**Overview of band gap and ionisation energy in films with (100) faces that contain oxygen**

Calculated with PBE in VASP 6.6.1, the band gap and ionisation energy of 14 films with (100) faces that contain oxygen are collected in the table below. The crystal structures had been relaxed with PBEsol before these calculations.

```
crystal         crystal structure                     film  band gap (eV)  ionisation energy (eV)
SrCaO4(100)                  I422                   12.1 Å           2.37                    3.72
TiSiO4(100)                  Cmmm                   12.5 Å           1.25                    7.54
LaGaO3(100)                  Pnma                   11.0 Å           2.72                    5.94
ZrTiO4(100)                Pmn2_1                    5.8 Å           4.10                    7.51
BaSrHf2O6(100)              I-42m                    5.8 Å           3.49                    4.90
AlInO3(100)                  C2/m                   18.9 Å           2.59                    6.63
LaNbSi2O8(100)              I-4m2                    6.9 Å           2.66                    7.17
Zr2SeO3(100)                    –  10 Å, Se at the surface           0.69                    5.66
HfSiO4(100)                Pmn2_1                    8.9 Å           3.09                    5.68
BaBiBrO2(100)                I4mm                    6.1 Å           1.59                    4.67
HgSO4(100)                 Pmn2_1                    6.6 Å           1.86                    7.49
Li2ScInO4(100)              I-4m2                    8.5 Å           2.63                    5.27
TaNO(100)                    C2/m                   18.7 Å           2.22                    6.80
MgSiO3(100)                  C2/m                    5.2 Å           2.94                    6.31
```

With 7.54 eV, TiSiO4(100) has the highest ionisation energy listed, while SrCaO4(100) has the lowest at 3.72 eV. For this set of crystals, band gap and ionisation energy vary without any clear connection.